The following table holds calculated defect formation energy and gap between filled and empty levels for 16 point defects in crystals that contain oxygen. The calculations used PBEsol and were run in VASP.

| crystal | crystal structure | defect | defect formation energy (eV) | gap between filled and empty levels (eV) |
|---|---|---|---|---|
| Cr2O3 | R-3c | Li interstitial, cell of 41 atoms | -0.2 | 0.000 |
| ScGa2InO6 | P-3m1 | Sc interstitial, cell of 31 atoms | 3.0 | 0.000 |
| LaYNb2O8 | C2 | La interstitial, cell of 25 atoms | 3.4 | 0.000 |
| Al2SnPbO6 | R3 | Al vacancy (site 2 of 2), cell of 39 atoms | 7.5 | 0.000 |
| YNbO4 | P2/c | Y interstitial, cell of 25 atoms | 2.7 | 0.100 |
| RbNbO3 | Amm2 | Nb vacancy, cell of 29 atoms | 12.7 | 0.927 |
| AlInCdO4 | R3m | Al-on-In antisite, cell of 28 atoms | -2.8 | 0.963 |
| Na3ClO | Pm-3m | O vacancy, cell of 34 atoms | 4.8 | 1.163 |
| SrLaGaO4 | I4mm | O vacancy (next to 2 Ga), cell of 34 atoms | 5.0 | 1.514 |
| ZnHgSeSO8 | Pm | O vacancy (site 6 of 6), cell of 23 atoms | 1.0 | 1.824 |
| Ba2TiSnO6 | Amm2 | Sn-on-Ti antisite, cell of 40 atoms | 4.6 | 2.306 |
| AlInO3 | R32 | In-on-Al antisite, cell of 40 atoms | 3.8 | 2.392 |
| HfTiO4 | I-4m2 | Ti-on-Hf antisite, −1.6% biaxial strain in the (001) plane, cell of 30 atoms | 1.3 | 2.396 |
| AlGa3O6 | Cm | Ga-on-Al antisite, cell of 40 atoms | 2.9 | 2.591 |
| ZnSiO3 | R32 | O vacancy (4-fold site), cell of 39 atoms | 4.2 | 2.768 |
| SiCO4 | P2 | O vacancy (site 2 of 6), cell of 35 atoms | 4.5 | 5.049 |

The defect formation energy does not follow the gap between filled and empty levels in any recognisable way within this table. The mean defect formation energy is 6.3 eV for the 3 crystals that contain niobium and 3.0 eV for the others. No crystal here exceeds the Nb vacancy in RbNbO3 in defect formation energy, and none falls below the Al-on-In antisite in AlInCdO4. The defects carry no charge, and atoms removed or added are exchanged with the pure elements.